The following table holds calculated elastic constant C12, maximum zone-centre phonon frequency without LO shift and longitudinal speed of sound for 10 crystals of space group I4/mmm that contain carbon. We run all calculations with PET-MAD-S 1.6 in UPET.

```
crystal,C12 (GPa),"max. phonon at Γ, no LO shift (cm⁻¹)",longitudinal speed of sound (km/s)
Ta4CN2,123.0,594.0,5.08
Ti2NbCN2,209.4,589.3,8.75
Nb2V3C5,211.9,666.3,8.27
Zr2Ta3C5,199.9,618.2,6.33
Ta3NbC4,78.5,610.2,5.86
ZrNb2CN2,229.4,616.8,7.33
HfTi2CN2,201.2,616.8,7.60
Pb4CI4,22.9,312.1,2.43
Hf2TiC3,121.4,687.2,6.64
Zr2TaC2N,187.2,561.2,6.79
```

ZrNb2CN2 shows the highest elastic constant C12 in the table, at 229.4 GPa, while Pb4CI4 has the lowest, at 22.9 GPa. Crystals with a higher elastic constant C12 mostly have a higher longitudinal speed of sound as well. The tendency does not hold for ZrNb2CN2 and Ti2NbCN2. With 229.4 GPa against 209.4 GPa, ZrNb2CN2 has the higher elastic constant C12, yet its longitudinal speed of sound (7.33 km/s) is lower than that of Ti2NbCN2 (8.75 km/s). The calculations do not establish that each crystal can be made, and a few of them exist only on paper.